Effective hole mass and formation energy of crystals of space group Cm

For 10 crystals of space group Cm, the table gives effective hole mass and formation energy as calculated with PBE in GPAW.

<table>
<tr><th>crystal</th><th>hole mass (mₑ)</th><th>formation energy (eV/atom)</th></tr>
<tr><td>Si3Ge7</td><td>0.075</td><td>0.0161</td></tr>
<tr><td>Ca2Mg4Bi3Sb</td><td>0.133</td><td>-0.5991</td></tr>
<tr><td>Al4GaSb5</td><td>0.133</td><td>-0.1759</td></tr>
<tr><td>AlIn2AsP2</td><td>0.144</td><td>-0.3433</td></tr>
<tr><td>Al3SbAs2</td><td>0.208</td><td>-0.3505</td></tr>
<tr><td>Al12SbAs8P3</td><td>0.264</td><td>-0.4824</td></tr>
<tr><td>Al2AsP</td><td>0.292</td><td>-0.5526</td></tr>
<tr><td>ZnCdSeS</td><td>0.295</td><td>-0.6878</td></tr>
<tr><td>Mg2Cd3Te4Se</td><td>0.505</td><td>-0.6726</td></tr>
<tr><td>HfSi2SnO8</td><td>4.124</td><td>-2.4316</td></tr>
</table>

The formation energy ranges from -2.4316 eV/atom for HfSi2SnO8 to 0.0161 eV/atom for Si3Ge7. Crystals with a larger effective hole mass mostly have a lower formation energy. Compare Al3SbAs2 with Ca2Mg4Bi3Sb: effective hole mass 0.208 mₑ against 0.133 mₑ, formation energy -0.3505 eV/atom against -0.5991 eV/atom. The effective hole mass of Al3SbAs2 is larger, and still its formation energy is higher.